Table of distance to the site's neighbours and change in volume per atom for selenium-doped crystals that contain arsenic

Calculations with r2SCAN in the unnamed plane-wave code give the distance to the site's neighbours and change in volume per atom for each of the 8 selenium-doped crystals that contain arsenic in the table.

<table>
<tr><th>crystal</th><th>crystal structure</th><th>defect</th><th>mean distance to neighbours (Å)</th><th>change in volume (%)</th></tr>
<tr><td>In4SbAs2P</td><td>P3m1</td><td>Se-doped, cell of 32 atoms</td><td>2.798</td><td>1.75</td></tr>
<tr><td>MgGeAs2</td><td>I-42d</td><td>Se-doped, cell of 32 atoms</td><td>2.632</td><td>1.56</td></tr>
<tr><td>CuAsS</td><td>Pnma</td><td>Se-doped, cell of 24 atoms</td><td>2.404</td><td>1.32</td></tr>
<tr><td>Ga3AsP2</td><td>Cm</td><td>Se-doped, cell of 36 atoms</td><td>2.542</td><td>0.47</td></tr>
<tr><td>SrCu4As2</td><td>R-3m</td><td>Se-doped, cell of 28 atoms</td><td>2.508</td><td>0.40</td></tr>
<tr><td>AlAs</td><td>rock salt</td><td>Se-doped, cell of 54 atoms</td><td>2.705</td><td>0.24</td></tr>
<tr><td>Ga2SbAs</td><td>P-4m2</td><td>Se-doped, cell of 32 atoms</td><td>2.586</td><td>-0.08</td></tr>
<tr><td>RbSn2AsBr2</td><td>P-6m2</td><td>Se-doped, cell of 24 atoms</td><td>3.272</td><td>-0.70</td></tr>
</table>

Sorting the crystals by change in volume per atom leaves the distance to the site's neighbours without any clear order, so the two appear unrelated in this set. Of the crystals in the table, Se-doped In4SbAs2P has the largest change in volume per atom (1.75 %) and Se-doped RbSn2AsBr2 has the smallest change in volume per atom (-0.70 %).